Worked example: elastic constant C44, density and elastic constant C12 of crystals that contain tin

Below you will find 10 crystals that contain tin, together with their elastic constant C44, density and elastic constant C12. These numbers were calculated using UPET 0.3.1 and PET-OMat-S.

```
crystal            C44 (GPa)  density (g/cm³)  C12 (GPa)
NiCuAuSn (F-43m)          21             11.5      123.8
PtSn2 (fluorite)           1             10.2       80.7
Cu2PdSn (Heusler)         63              9.7      124.0
AgAuSn2 (P3m1)            20              9.4       61.7
LiNi2Sn (Heusler)         70              7.5      110.2
In3Sn (I4/mmm)            10              7.0       37.6
Sc2Ni2SnTe (R3m)          62              6.5       50.4
Cr4AlSnC2 (P-6m2)         51              6.5       77.4
SiSn2Pb (R3m)             18              5.8       24.3
AlSnAsSe (P4/mmm)         27              5.4       47.5
```

In most cases, a crystal whose elastic constant C12 is higher also has a higher density. Compare Sc2Ni2SnTe with In3Sn. Although Sc2Ni2SnTe has the higher elastic constant C12 of the two (50.4 GPa and 37.6 GPa), its density of 6.5 g/cm³ is lower than the 7.0 g/cm³ of In3Sn. The highest elastic constant C12 in this table is that of Cu2PdSn, 124.0 GPa, while the lowest is that of SiSn2Pb, 24.3 GPa.